Calculated values of distance to the site's neighbours and change in volume per atom are given below for 10 point defects in crystals that contain zirconium. All calculations used PET-OMAD-S and were run in UPET.

| crystal | crystal structure | defect | mean distance to neighbours (Å) | change in volume (%) |
|---|---|---|---|---|
| Zr3N2 | R-3c | 8.33% Sn | 2.53 | 1.504 |
| ZrTi2PtSi4 | Pm | Ge-doped, cell of 32 atoms | 2.68 | 0.579 |
| Sc9ZrIn2 | P4/mmm | 5.56% Hf | 3.13 | -0.493 |
| ZrHf5N6 | P-6m2 | 20% W | 2.17 | -2.303 |
| ZrTiN2 | P4/mmm | 12.5% O | 2.30 | 0.555 |
| ZrNb3C4 | R-3m | 6.25% P | 2.43 | 2.707 |
| ZrMoCS | P-6m2 | 25% P | 2.52 | -0.232 |
| Zr3Mo3Si2 | R32 | 25% Zn, −2% biaxial strain in the (0001) plane | 2.87 | 0.515 |
| ZrSi2 | Cmcm | 25% Ge | 2.72 | 2.115 |
| ZrCdP2 | P3m1 | Ti-doped, cell of 36 atoms | 2.53 | -1.055 |

The largest change in volume per atom belongs to ZrNb3C4 with 6.25% P (2.707 %) and the smallest to ZrHf5N6 with 20% W (-2.303 %). In this table there is no clear relationship between distance to the site's neighbours and change in volume per atom.